This update covers 8 crystals of space group R-3, with the bulk modulus, elastic constant C44, Young's modulus and mean nearest-neighbour distance of each calculated with rigid-ion Morse in LAMMPS 22 Jul 2025.

| crystal | bulk modulus (GPa) | C44 (GPa) | Young's modulus (GPa) | mean nearest-neighbour distance (Å) |
|---|---|---|---|---|
| Sc4Zr3O12 | 229 | 141.5 | 286.68 | 2.08 |
| Sc4ZrTi2O12 | 219 | 128.1 | 282.76 | 2.00 |
| MgGeO3 | 188 | 63.9 | 235.87 | 1.88 |
| ZnGeO3 | 192 | 57.0 | 229.97 | 1.87 |
| ZnSiO3 | 199 | 64.4 | 213.95 | 1.75 |
| MgSiO3 | 190 | 64.2 | 202.87 | 1.76 |
| MgSnO3 | 150 | 54.0 | 179.22 | 2.02 |
| CaSnO3 | 137 | 64.3 | 167.09 | 2.08 |

The elastic constant C44 and the mean nearest-neighbour distance don't seem to be connected in any clear way here.